# Computed elastic constant C44 and Poisson's ratio for crystals that contain oxygen

The table below holds the elastic constant C44 and Poisson's ratio of 15 crystals that contain oxygen, obtained from MACE-MPA-0+D3(BJ) calculations performed in MACE.

```
crystal,structure,C44 (GPa),Poisson's ratio
LiTaO3,R3c,96.33,0.22
YAlCO,P6_3mc,98.13,0.25
Ba2SrZrTi2O9,P-3m1,97.52,0.25
Mg2SiSnO6,R3,75.94,0.26
LuAl2GaO6,R3,94.11,0.29
AlInO3,R32,84.20,0.30
GaInO3,R3c,68.57,0.31
LaYSc2O6,P-3m1,79.94,0.31
LaTi2AgO6,P4/mmm,71.62,0.31
ZrGe2SnO6,R3m,29.11,0.34
ZnGa4CdO8,F-43m,88.54,0.34
ZnIn4CdO8,F-43m,61.55,0.34
ScZnInO4,R3m,47.02,0.34
Zn4SiSnO8,F-43m,65.53,0.37
InAgPt3O8,R3m,17.15,0.38
```

The elastic constant C44 spans from 17.15 GPa for InAgPt3O8 to 98.13 GPa for YAlCO. In most cases, the Poisson's ratio is lower where the elastic constant C44 is higher. ZnGa4CdO8 departs from this trend: its elastic constant C44 of 88.54 GPa exceeds the 68.57 GPa of GaInO3, yet its Poisson's ratio of 0.34 is higher than the 0.31 of GaInO3. Zn4SiSnO8 and ZrGe2SnO6 break the trend as well: the elastic constant C44 of Zn4SiSnO8 is higher (65.53 GPa against 29.11 GPa), while its Poisson's ratio is higher (0.37 against 0.34). For the 3 crystals that contain aluminium, the elastic constant C44 averages 92.15 GPa, compared with 66.57 GPa for the rest. These results say nothing about the synthesis of the crystals, and several of them exist only as computed structures.